Results for crystals of four elements: volume per atom and density

For 13 crystals of four elements, volume per atom and density were calculated with PBE in the unnamed plane-wave code. The table sums up what came out. The mean atomic mass column is worked out from the formula and is not an output of the calculations.

```
crystal	structure	volume per atom (Å³)	mean atomic mass (u)	density (g/cm³)
PtIr3SiGe3	Pm	15.8	127.21	13.4
KBaAl2Au2	Cm	26.9	104.06	6.4
Ta2WCN2	Pm	11.4	97.63	14.2
ErNbInC	P6_3mc	18.5	96.75	8.7
Ga6Sb3AsP2	P31m	25.8	76.71	4.9
AlGaSbAs	Pm	26.7	73.35	4.6
CaCdCoAs2	I-4m2	20.4	72.25	5.9
LiInAg6O4	R-3m	18.6	69.41	6.2
CdCu2SnS4	I-42m	21.8	60.81	4.6
Ba3Ti2TaO9	P4/mmm	13.4	55.51	6.9
Ta2VSi3C6	P3m1	11.9	47.43	6.6
Sc2TaNbO8	P2	11.9	40.98	5.7
Na6ZnAlSn	Cm	28.6	38.78	2.2
```

For volume per atom, the range runs from 11.4 Å³ for Ta2WCN2 up to 28.6 Å³ for Na6ZnAlSn. Sorting by volume per atom mostly sorts by density in reverse: crystals with a larger volume per atom generally show a lower density. Compare ErNbInC with Sc2TaNbO8: ErNbInC has the larger volume per atom, 18.5 Å³ against 11.9 Å³, and still its density is higher, 8.7 g/cm³ against 5.7 g/cm³. The higher density of ErNbInC comes entirely from heavier atoms. Its mean atomic mass is 96.75 u, against 40.98 u for Sc2TaNbO8, which more than makes up for its larger volume per atom. Keep in mind that these calculations cannot show whether all of these crystals can be made. Some of them exist only on paper.